For this report I calculated the band gaps of 7 crystals that contain selenium with G0W0@LDA, using ABINIT, and the results are collected in the table. All structures were taken from an earlier relaxation with PBE+D3(BJ). The column with the mean atomic mass only depends on the formula, so it is not a calculated result.

| crystal | mean atomic mass (u) | band gap (eV) |
|---|---|---|
| WMoSe4 (P-6m2) | 99 | 1.077 |
| W2Te3Se (P3m1) | 138 | 0.940 |
| HfSnSe3S (P3m1) | 94 | 0.634 |
| ZnSe (P4/nmm) | 72 | 2.358 |
| SnSeS (P3m1) | 77 | 1.149 |
| Mo2TeSe3 (P3m1) | 93 | 0.899 |
| Zr2SeS3 (P3m1) | 60 | 0.852 |

Comparing the mean atomic mass with the band gap, I did not see a consistent pattern in these crystals. At the top of the range for band gap is ZnSe with 2.358 eV, and at the bottom is HfSnSe3S with 0.634 eV.